This table holds calculated values of minimum optical phonon frequency, elastic constant C44, formation energy and Debye temperature for 14 crystals of three elements. The calculations used PBEsol and were run in VASP.

```
crystal	min. optical phonon at Γ (cm⁻¹)	C44 (GPa)	formation energy (eV/atom)	elastic Debye temperature (K)
HfTeF2 (P4/mmm)	-108.30	22.00	-2.47	301
MgZn2Te3 (P-3m1)	-35.66	29.45	-0.35	229
Ba2SnS3 (P-3m1)	19.03	38.21	-1.54	252
Zr2HfC (P6_3/mmc)	44.97	60.00	-0.47	377
ThAl8Pd4 (I4/mmm)	49.67	64.40	-0.71	432
ZnSnAs2 (I-42d)	58.50	42.14	-0.15	272
LuNi2Ge2 (I4/mmm)	76.38	52.76	-0.69	300
NiRu2Mo (P-6m2)	107.66	112.79	0.13	461
TaBeSi (P6_3/mmc)	112.89	137.79	-0.32	512
SnSiO4 (I4_1/amd)	128.07	85.29	-2.19	615
HfAlCu2 (Heusler)	138.65	75.61	-0.35	329
NaSrAs (half-Heusler)	148.73	14.92	-0.84	242
SiGe5N8 (I-4)	153.62	158.26	-0.33	663
CrAlMo (I4mm)	203.22	87.47	-0.10	507
```

At the top of the Debye temperature range stands SiGe5N8 with 663 K. At the bottom stands MgZn2Te3 with 229 K. Crystals with a higher Debye temperature mostly have a higher elastic constant C44 as well. HfTeF2 and Ba2SnS3 go against this tendency. HfTeF2 has the higher Debye temperature (301 K against 252 K), yet its elastic constant C44, 22.00 GPa, is lower than that of Ba2SnS3, 38.21 GPa. SnSiO4 and NiRu2Mo do not follow the tendency either. SnSiO4 reaches the higher Debye temperature of the two (615 K against 461 K), yet its elastic constant C44 (85.29 GPa) is lower than that of NiRu2Mo (112.79 GPa). The 3 crystals that contain silicon have a mean Debye temperature of 597 K, the others one of 337 K.

Imaginary phonon frequencies appear in the table with a minus sign. A structure that has one is not stable in the form computed here.